### Crystals of three elements: extinction coefficient at 193 nm and volume per atom

We calculated the extinction coefficient at 193 nm and volume per atom of 7 crystals of three elements. The method was rMS-RPBEl. The calculations ran in VASP. Unlike the other values, the mean atomic mass is fixed by the formula.

| crystal | extinction coefficient at 193 nm | mean atomic mass (u) | volume per atom (Å³) |
|---|---|---|---|
| SiSnAs2 (I-42d) | 2.27 | 74.16 | 24.1 |
| Lu3ScSb4 (Pm-3m) | 2.08 | 132.11 | 27.5 |
| FeRuSi4 (Pmma) | 3.09 | 44.88 | 13.3 |
| NbCo2Ag (Pm-3m) | 2.16 | 79.66 | 13.8 |
| FeRuSi4 (P4/mmm) | 2.99 | 44.88 | 13.3 |
| NbCo2Ag (Heusler) | 1.78 | 79.66 | 13.5 |
| CdSiAs2 (I-42d) | 2.39 | 72.58 | 24.4 |

The mean atomic mass and the extinction coefficient at 193 nm tend to move in opposite directions. There may be exceptions. Not every pair follows the trend. For Lu3ScSb4, the mean atomic mass is 132.11 u and the extinction coefficient at 193 nm is 2.08. For NbCo2Ag (Heusler), they are 79.66 u and 1.78. So Lu3ScSb4 has the higher mean atomic mass but the higher extinction coefficient at 193 nm.

FeRuSi4 (Pmma) has the highest extinction coefficient at 193 nm, with 3.09. NbCo2Ag (Heusler) has the lowest, with 1.78. 4 crystals in the table contain silicon. Their mean extinction coefficient at 193 nm is 2.69. The mean for the others is 2.01.